### Calculated formation energy, density, effective electron mass and band gap for crystals of space group Imma

The table lists the formation energy, density, effective electron mass and band gap of 11 crystals of space group Imma, calculated with r2SCAN in VASP 6.6.1.

```
crystal    formation energy (eV/atom)  density (g/cm³)  electron mass (mₑ)  band gap (eV)
LaYZr2O7                       -3.852             5.73                 0.8          3.930
BaHfTi2O7                      -3.371             6.42                 1.0          2.996
SrTiO3                         -3.498             5.09                 0.6          2.300
AlInCdO4                       -2.194             6.21                 0.3          2.020
Sr3SiS                         -1.129             3.13                 0.3          0.804
ZrSnS4                         -1.085             3.91                 0.3          0.684
SrPbO3                         -1.950             7.63                 0.4          0.644
GeSn3Se4                       -0.329             5.63                 0.1          0.566
PdPbS2                         -0.505             7.00                 0.3          0.416
BaPbO3                         -1.956             8.22                 0.5          0.297
TiSnS4                         -0.942             3.72                 0.2          0.292
```

Values of the effective electron mass lie between 0.1 mₑ, for GeSn3Se4, and 1.0 mₑ, for BaHfTi2O7. Crystals with a larger effective electron mass tend to have a lower formation energy. The trend does not hold for SrPbO3 and AlInCdO4. Although the effective electron mass of SrPbO3 is larger (0.4 mₑ compared with 0.3 mₑ), its formation energy is higher, at -1.950 eV/atom against -2.194 eV/atom. The 6 crystals that contain oxygen have a mean effective electron mass of 0.6 mₑ, compared with 0.2 mₑ for the others.